**Table of minimum direct gaps for crystals of three elements**

The minimum direct gaps reported here for 7 crystals of three elements are calculated values. I obtained them with vdW-DF-C09, as implemented in SIESTA, and list them in the table. Before these calculations, I had relaxed all structures with PBEsol. The mean atomic mass follows from the formula and does not depend on the calculations.

```
crystal   structure  minimum direct gap (eV)  mean atomic mass (u)
RbInS2        I-42d                     1.97                  66.1
BiFeO3          R3c                     0.82                  62.6
ScBiO3          R3c                     3.15                  60.4
RbLiSe       P4/nmm                     2.55                  57.1
ZrHfO4       I4_1/a                     4.22                  55.6
ScTaO4         P2/c                     4.07                  48.3
Sc3In2N5     I4/mmm                     0.51                  43.5
```

In this set, the minimum direct gap is largest for ZrHfO4 and smallest for Sc3In2N5, at 4.22 eV and 0.51 eV respectively. I see no systematic connection between the minimum direct gap and the mean atomic mass in these data.